### Table of crystals of space group R-3 with effective hole mass, formation energy and band gap

Each row of the table is one of 10 crystals of space group R-3. The columns give the effective hole mass, formation energy and band gap. These are results of PBE calculations in VASP 6.6.1.

| crystal | hole mass (mₑ) | formation energy (eV/atom) | band gap (eV) |
|---|---|---|---|
| La2LuAlO6 | 1.50 | -3.4030 | 4.4 |
| La4Hf3O12 | 1.19 | -3.5425 | 4.3 |
| CaCdC2O6 | 2.15 | -1.8441 | 3.4 |
| SnPbB2O6 | 1.93 | -1.9832 | 3.1 |
| La2GaInO6 | 1.62 | -2.5679 | 3.1 |
| La2ZrPbO6 | 0.94 | -2.9178 | 2.6 |
| Y6MoO12 | 2.33 | -3.3157 | 2.3 |
| ZnHgC2O6 | 1.83 | -1.1945 | 1.7 |
| Tl6WO6 | 0.62 | -1.1149 | 1.7 |
| MoSiH2O6 | 0.90 | -1.5153 | 1.3 |

The band gap and the formation energy tend to move in opposite directions. There may be exceptions. Not every pair follows the trend. For CaCdC2O6, the band gap is 3.4 eV and the formation energy is -1.8441 eV/atom. For Y6MoO12, they are 2.3 eV and -3.3157 eV/atom. So CaCdC2O6 has the larger band gap but the higher formation energy.

The largest band gap in the table belongs to La2LuAlO6, at 4.4 eV. The smallest belongs to MoSiH2O6, at 1.3 eV. Averaged over the 4 crystals that contain lanthanum, the band gap is 3.6 eV. Averaged over the others, it is 2.2 eV.

Not every crystal here has been made. These calculations cannot tell which ones can be. Some are known only from calculations.